# Point defects in crystals that contain mercury: calculated substitution energy, distance to the site's neighbours and change in volume per atom

The substitution energy, distance to the site's neighbours and change in volume per atom of 9 point defects in crystals that contain mercury are listed below. They were computed with UPET, using PET-OMat-S.

\begin{tabular}{lrrrrr}
\hline
crystal & crystal structure & defect & substitution energy (eV) & mean distance to neighbours (Å) & change in volume (\%) \\
\hline
CuAgHgGeTe4 & I-4 & Sb-doped, cell of 32 atoms & 0.6 & 2.9017 & 1.8 \\
Zn3HgS4 & Pm & P-doped, +2\% biaxial strain in the (010) plane, cell of 32 atoms & 1.8 & 2.3191 & 0.3 \\
HgS & wurtzite & Cu-doped, cell of 36 atoms & 0.1 & 2.3251 & -2.4 \\
CdHg2Te3 & C2 & Ga-doped, cell of 24 atoms & 0.0 & 2.6768 & -2.1 \\
ZnHgS2 & P3m1 & As-doped, cell of 36 atoms & 1.5 & 2.5205 & 0.9 \\
Cd3Hg3Te4Se2 & Cm & I-doped, cell of 24 atoms & 0.1 & 3.1711 & 3.6 \\
AlInHgSe2S2 & C2 & Ag-doped, cell of 35 atoms & 0.6 & 2.6282 & -0.3 \\
ZnCdHgS3 & P3m1 & Cu-doped, +2\% biaxial strain in the (0001) plane, cell of 24 atoms & 1.6 & 2.4137 & -0.6 \\
CdHgS2 & R3m & I-doped, cell of 28 atoms & 0.0 & 3.0549 & 3.2 \\
\hline
\end{tabular}

At the top of the range in change in volume per atom stands I-doped Cd3Hg3Te4Se2, with 3.6 %. At the bottom stands Cu-doped HgS, with −2.4 %. Crystals with a larger change in volume per atom mostly have a larger distance to the site's neighbours as well. There are exceptions. P-doped Zn3HgS4 does not fit the pattern when set beside Ga-doped CdHg2Te3. Its change in volume per atom is larger (0.3 % against −2.1 %). Its distance to the site's neighbours is smaller (2.3191 Å against 2.6768 Å). The defect energies assume exchange of atoms with the pure elements. The defects are neutral.